# Results for films that contain silicon: surface energy, mean nearest-neighbour distance and work function

For 10 films that contain silicon we calculated the surface energy, mean nearest-neighbour distance and work function with r2SCAN in the unnamed plane-wave code, and the results are in the table below.

| crystal | crystal structure | film | surface energy (J/m²) | mean nearest-neighbour distance (Å) | work function (eV) |
|---|---|---|---|---|---|
| NiSi(001) | P2_13 | 11.3 Å | 0.87 | 2.3074 | 4.8 |
| NiPtSiGe(010) | P2_1/m | 3.5 Å | 1.14 | 2.2707 | 4.7 |
| Pd5PtSi3(010) | Amm2 | 16.7 Å | 1.55 | 2.4207 | 4.7 |
| NiPdSiGe(100) | Pmn2_1 | 6.7 Å | 1.41 | 2.3130 | 4.6 |
| TiVCo2Si2(100) | Pmn2_1 | 7.2 Å | 2.99 | 2.2793 | 4.6 |
| W2SiGe(11-20) | P-6m2 | 4.7 Å | 2.01 | 2.4685 | 4.6 |
| NiSi2(110) | fluorite | 3.8 Å | 1.37 | 2.2845 | 4.5 |
| WMoSi3Ge(010) | Amm2 | 9.2 Å | 2.21 | 2.5301 | 4.3 |
| WMo2Si6(001) | C222 | 6.6 Å | 2.10 | 2.5164 | 4.2 |
| Hf3Si2(101) | P4/mbm | 8.0 Å | 2.48 | 2.6051 | 3.8 |

TiVCo2Si2(100) comes out with the highest surface energy, at 2.99 J/m², while NiSi(001) has the lowest surface energy, at 0.87 J/m². On the whole, the work function and the surface energy move in opposite directions: a larger work function tends to come with a lower surface energy.

TiVCo2Si2(100) and WMo2Si6(001) do not follow this. The work function of TiVCo2Si2(100) is larger (4.6 eV versus 4.2 eV), but its surface energy of 2.99 J/m² is higher than the 2.10 J/m² of WMo2Si6(001). If we split the table, the 4 crystals that contain nickel average 1.20 J/m² in surface energy, and the remaining ones 2.22 J/m².